### Minimum optical phonon frequency, maximum zone-centre phonon frequency without LO shift and mean nearest-neighbour distance across crystals that contain phosphorus

Here are 13 crystals that contain phosphorus with their minimum optical phonon frequency, maximum zone-centre phonon frequency without LO shift and mean nearest-neighbour distance. The values come from MACE-MPA-0+D3(BJ) calculations run in MACE 0.3.16.

```
crystal	structure	min. optical phonon at Γ (cm⁻¹)	max. phonon at Γ, no LO shift (cm⁻¹)	mean nearest-neighbour distance (Å)
B3PN2	Amm2	-302.72	1555	1.54
Al2PN	P-6m2	-300.71	699	2.10
B2PN	P-6m2	-223.58	1307	1.65
LiInP2O6	C2	-148.65	1001	1.69
InAuP2O6	C2	-71.24	1017	1.68
P8TeSe11	P1	20.15	292	2.31
P8Se11O	P1	21.81	559	2.21
In6SbAs2P3	Cm	38.70	323	2.59
GaInSbP	P3m1	50.99	332	2.48
Ga5InAs5P	Cm	54.86	342	2.45
Al5As3P2	R3m	55.62	436	2.40
AlGa4P5	I-4m2	72.29	446	2.36
CaMg2BiP	P3m1	102.96	304	2.73
```

The mean nearest-neighbour distance and the maximum zone-centre phonon frequency without LO shift tend to move in opposite directions here. Where the mean nearest-neighbour distance is larger, the maximum zone-centre phonon frequency without LO shift is usually lower. GaInSbP doesn't fit that tendency. Its mean nearest-neighbour distance is larger than that of P8TeSe11 (2.48 Å against 2.31 Å), yet its maximum zone-centre phonon frequency without LO shift is higher (332 cm⁻¹ against 292 cm⁻¹). CaMg2BiP has the largest mean nearest-neighbour distance in the table (2.73 Å), and B3PN2 has the smallest mean nearest-neighbour distance (1.54 Å). The phonon frequencies are listed as usual, with imaginary ones given as negative numbers. A negative value therefore means the structure isn't stable in this form.